Table of mean nearest-neighbour distance, density and formation energy: crystals that contain gallium

Below are 20 crystals that contain gallium. Their mean nearest-neighbour distance, density and formation energy come from PBEsol calculations run in GPAW 26.7.0. The mean atomic mass is not a calculated result. It follows directly from the formula.

```
crystal,structure,mean atomic mass (u),mean nearest-neighbour distance (Å),density (g/cm³),formation energy (eV/atom)
GaPb,C2/m,138,2.970,9.58,0.0401
GaB12C2,R-3m,15,1.685,3.18,0.0244
Ga4BiSb3,Cm,107,2.656,6.05,-0.0771
Ga2Au4Sn4BiSb,P-42m,144,2.817,10.02,-0.1100
Ga4Ni,I4/mmm,68,2.422,6.73,-0.1867
MnGaCo2,Heusler,61,2.449,8.90,-0.2280
GaPt7,Fm-3m,179,2.764,19.96,-0.2313
AlGa2In3As6,P1,80,2.501,5.23,-0.2665
AlGaInAs3,Cc,73,2.483,4.92,-0.3081
Li4GaIn2As,R-3m,50,2.730,4.84,-0.3266
Ga3Ru,P4_2/mnm,78,2.441,7.41,-0.3976
Ga7InSe8,P-42m,77,2.633,5.65,-0.4045
LiGaTe2,P3m1,83,2.761,5.24,-0.4170
NaLiGa2Te4,I-4,85,2.692,4.45,-0.5444
GaPd2,P-62m,94,2.580,10.87,-0.6238
LaGa2,Imma,93,2.812,6.94,-0.6655
CsGaSe3,P2_1/c,88,2.632,4.64,-0.7777
La2Al3Ga3Pd3Pt,P3m1,90,2.701,8.25,-0.8502
LaYGa2S6,P4/mmm,56,2.519,4.55,-1.0018
Cs2LiGaCl6,P4/mmm,56,2.604,3.55,-1.6465
```

The density is highest for GaPt7 (19.96 g/cm³) and lowest for GaB12C2 (3.18 g/cm³). As a tendency, the crystals with the higher mean atomic masses are also those with the higher densities, with some exceptions. One case against the tendency: CsGaSe3 has a mean atomic mass of 88 u and MnGaCo2 one of 61 u, but the density of CsGaSe3 (4.64 g/cm³) is lower than that of MnGaCo2 (8.90 g/cm³). CsGaSe3 has the heavier atoms but still the lower density. This follows from the larger volume per atom in CsGaSe3: 31.466 Å³, against 11.306 Å³ in MnGaCo2. Density is mean atomic mass over volume per atom, and the volume difference outweighs the mass difference.